Density and effective hole mass for a set of crystals that contain carbon

We consider 7 crystals that contain carbon. Their density and effective hole mass, given in the table, are results of optB88-vdW calculations carried out in SIESTA 5.4.2.

```
crystal          density (g/cm³)  hole mass (mₑ)
TiHgCO (P3m1)              7.474           1.650
SnC (wurtzite)             6.396           0.164
SiSnC2 (R3m)               5.175           0.395
SnCO4 (C2)                 4.934           2.733
GeC3O8 (C2)                3.657           2.012
TiSiC2 (R3m)               3.444           1.415
H3Se2C4NO (P-1)            2.823           0.404
```

No clear tendency links the effective hole mass with the density in this set of crystals. The effective hole mass is largest for SnCO4, which reaches 2.733 mₑ, and smallest for SnC, which has 0.164 mₑ.